I computed the volume per atom and minimum direct gap for 13 crystals that contain phosphorus with r2SCAN, using the unnamed code, and collect the results in the following table.

| crystal | volume per atom (Å³) | minimum direct gap (eV) |
|---|---|---|
| Al3Sb2P (P3m1) | 26.317 | 0.5 |
| Al4In4Sb3AsP4 (R3m) | 26.643 | 0.7 |
| YP5 (P2_1/m) | 20.459 | 1.0 |
| AlGaIn2P4 (P3m1) | 23.019 | 1.1 |
| Al4SbAsP2 (R3m) | 23.171 | 1.2 |
| BeCdSn2P4 (I-4) | 22.541 | 1.2 |
| CsSnP (P4/nmm) | 41.705 | 1.2 |
| PtP2 (Pa-3) | 15.641 | 1.8 |
| AlGa4P5 (Imm2) | 20.319 | 2.0 |
| Li3P (P6_3/mmc) | 14.629 | 2.6 |
| Al7As5P2 (R3m) | 22.190 | 2.7 |
| Na4TiP2O9 (Cmme) | 12.852 | 3.3 |
| PNO (I2_12_12_1) | 12.423 | 6.3 |

The volume per atom and the minimum direct gap tend to move in opposite directions: where the volume per atom is larger, the minimum direct gap is mostly smaller. Not every pair follows this. For Al4SbAsP2 the volume per atom is 23.171 Å³ and for YP5 it is 20.459 Å³, so Al4SbAsP2 has the larger volume per atom, yet the minimum direct gap of Al4SbAsP2, 1.2 eV, is larger than that of YP5, 1.0 eV. Likewise, Al7As5P2 has a larger volume per atom than PtP2 (22.190 Å³ against 15.641 Å³), but I find its minimum direct gap to be larger: 2.7 eV against 1.8 eV.